For 13 crystals of space group C2/m, volume per atom and density of states near the Fermi level were calculated with r2SCAN in VASP 6.6.1 and are tabulated below. The mean atomic mass is not a calculated result but follows from the formula.

```
crystal      mean atomic mass (u)  volume per atom (Å³)  DOS within 0.2 eV of the Fermi level (states/eV per atom)
Ti2VCrC4                    30.84                 9.331                                                      0.457
Ti4CN3                      30.69                 9.678                                                      0.366
Zr3Ti2N5                    43.94                11.148                                                      0.384
Al2FeRuO6                   30.69                12.140                                                      0.352
ZrTaCo4Si4                  62.02                12.856                                                      0.427
Al3Cu3Ir2                   82.00                13.095                                                      0.274
TiAl6Ni                     33.56                14.772                                                      0.372
Zr2W3Si4                    94.03                15.844                                                      0.517
Nb5Ag3                      98.52                17.793                                                      0.802
Ni3Sn2Sb2                   93.86                18.112                                                      0.389
InAgSn2                    115.03                24.762                                                      0.413
InAgSb2                    116.55                25.447                                                      0.483
CdHg4Te3Se2                145.55                26.772                                                      0.408
```

A larger volume per atom tends to go with a higher mean atomic mass. Compared with ZrTaCo4Si4, TiAl6Ni has a larger volume per atom, 14.772 Å³ against 12.856 Å³, but a lower mean atomic mass, 33.56 u against 62.02 u. Crystals that contain silver (3 in total) average 22.667 Å³ in volume per atom, the others 14.375 Å³. The volume per atom is largest for CdHg4Te3Se2, at 26.772 Å³, and smallest for Ti2VCrC4, at 9.331 Å³.